**Results for crystals that contain aluminium: refractive index at 589 nm with excitons and exciton binding energy**

This table holds calculated refractive index at 589 nm with excitons and exciton binding energy for 16 crystals that contain aluminium. The method was HSE06+BSE, run in VASP. Before these calculations, the structures had been relaxed with r2SCAN. The mean atomic mass comes from the formula alone. No calculation is needed for it.

\begin{tabular}{lrrrr}
\hline
crystal & structure & refractive index at 589 nm, with excitons & mean atomic mass (u) & binding energy of the lowest direct exciton (eV) \\
\hline
AlAgO2 & P6\_3/mmc & 2.464 & 41.71 & 0.3 \\
AlPS4 & I-4 & 2.401 & 31.03 & 0.6 \\
NbAlO4 & P2/c & 2.295 & 30.65 & 0.7 \\
Ba2NbAlO6 & Fm-3m & 2.259 & 49.05 & 0.8 \\
BaSrNbAlO6 & F-43m & 2.232 & 44.08 & 0.8 \\
Ba2TaAlO6 & Fm-3m & 2.203 & 57.86 & 0.8 \\
Sr2NbAlO6 & Fm-3m & 2.202 & 39.11 & 0.8 \\
Sr2TaAlO6 & Fm-3m & 2.136 & 47.92 & 0.7 \\
VAlO4 & Cmcm & 2.107 & 23.65 & 1.3 \\
ScAlO3 & R3c & 2.060 & 23.99 & 0.9 \\
LiAlO2 & I4\_1/amd & 1.789 & 16.48 & 0.5 \\
LiAlO2 & P4\_12\_12 & 1.726 & 16.48 & 0.9 \\
LiAlO2 & I-42d & 1.704 & 16.48 & 0.9 \\
CsAlC2O6 & R-3 & 1.694 & 27.99 & 3.0 \\
KAlC2O6 & R-3 & 1.672 & 18.61 & 3.2 \\
AlPO4 & I-4 & 1.481 & 20.33 & 1.5 \\
\hline
\end{tabular}

In most pairs of crystals, the one with the higher refractive index at 589 nm with excitons has the smaller exciton binding energy. Ba2NbAlO6 is an exception. Its refractive index at 589 nm with excitons is higher than that of LiAlO2 (I4_1/amd), 2.259 against 1.789. Yet its exciton binding energy is larger, 0.8 eV against 0.5 eV.